# Maximum zone-centre phonon frequency without LO shift, mean nearest-neighbour distance and formation energy of crystals of space group P3m1

We calculated the maximum zone-centre phonon frequency without LO shift, mean nearest-neighbour distance and formation energy of 16 crystals of space group P3m1 with SevenNet-l3i5, using SevenNet 0.13.0, and the results are collected in the table. The mean atomic mass comes straight from the formula and is not an outcome of the calculations.

```
crystal      max. phonon at Γ, no LO shift (cm⁻¹)  mean nearest-neighbour distance (Å)  mean atomic mass (u)  formation energy (eV/atom)
TaNbN                                       602.7                               2.1807                 95.95                     −0.8112
AlGaBi2                                     202.2                               2.7850                128.67                      0.0546
LaY2TiO6                                    531.4                               2.2408                 46.06                     −3.1728
Si11Pb                                      461.4                               2.4055                 43.01                      0.1373
VWC                                         574.5                               2.0704                 82.26                     −0.2662
ZnSnN2                                      607.0                               2.0712                 53.03                      0.1064
Al7Co4Ag3                                   397.1                               2.5318                 53.44                     −0.0573
LiBS2                                       830.9                               1.9912                 20.47                     −0.5247
NaLiS2                                      408.1                               2.4663                 23.51                     −0.8463
Ti3Ta3Al2C4                                 645.5                               2.2695                 65.70                     −0.7496
In2AuSn                                     115.6                               2.9814                136.33                     −0.0474
La5AlO9                                     708.4                               2.3154                 57.70                     −3.1493
LaYSc2O6                                    618.7                               2.1894                 41.37                     −3.3782
MgHgO2                                      516.5                               2.0702                 64.22                     −1.3304
SiSnPbC                                     873.6                               2.2255                 91.50                      0.5951
LaYO3                                       474.6                               2.3478                 55.16                     −3.4397
```

Of all the crystals listed, SiSnPbC has the highest maximum zone-centre phonon frequency without LO shift (873.6 cm⁻¹) and In2AuSn the lowest (115.6 cm⁻¹). If we compare the maximum zone-centre phonon frequency without LO shift with the mean nearest-neighbour distance, the one generally rises as the other falls, though not in every case. The tendency does not always hold. For La5AlO9 the maximum zone-centre phonon frequency without LO shift is 708.4 cm⁻¹, for MgHgO2 it is 516.5 cm⁻¹. The mean nearest-neighbour distance of La5AlO9 is 2.3154 Å, which is larger than the 2.0702 Å of MgHgO2. Ti3Ta3Al2C4 and VWC also fail to follow the pattern. The values 645.5 cm⁻¹ and 574.5 cm⁻¹ give Ti3Ta3Al2C4 the higher maximum zone-centre phonon frequency without LO shift, but Ti3Ta3Al2C4 reaches a mean nearest-neighbour distance of 2.2695 Å, which is larger than the 2.0704 Å of VWC. If we separate out the 3 crystals that contain carbon, their mean maximum zone-centre phonon frequency without LO shift is 697.9 cm⁻¹, against 498.0 cm⁻¹ for the rest.